Entropy at 298 K and Debye temperature across a set of crystals of three elements

What follows is a table of 9 crystals of three elements together with their entropy at 298 K and Debye temperature. The values are not measured but calculated, using PBEsol as implemented in VASP.

```
crystal	structure	entropy at 298 K (J/(K·mol of atoms))	elastic Debye temperature (K)
ScHf3N4	Pm-3m	19.44	580
ZnCdO2	R3m	26.19	275
Y4As3P	Pm-3m	32.05	373
TiTaW2	Pmmm	34.41	280
Cu6AuPt	Fm-3m	34.56	337
AlCuTe2	I-42d	37.63	242
In2SbP	R3m	38.62	227
GaAgSe2	I-42d	40.71	209
Ba2AsCl	R-3m	46.01	191
```

A tendency can be seen between the two properties, in that a higher Debye temperature usually comes with a lower entropy at 298 K. A departure from this tendency is seen for Cu6AuPt and ZnCdO2. Of the two, Cu6AuPt has the higher Debye temperature, 337 K compared with 275 K, whereas its entropy at 298 K, 34.56 J/(K·mol of atoms), is higher than the 26.19 J/(K·mol of atoms) of ZnCdO2. The highest Debye temperature in the table belongs to ScHf3N4 and the lowest to Ba2AsCl, the two values being 580 K and 191 K.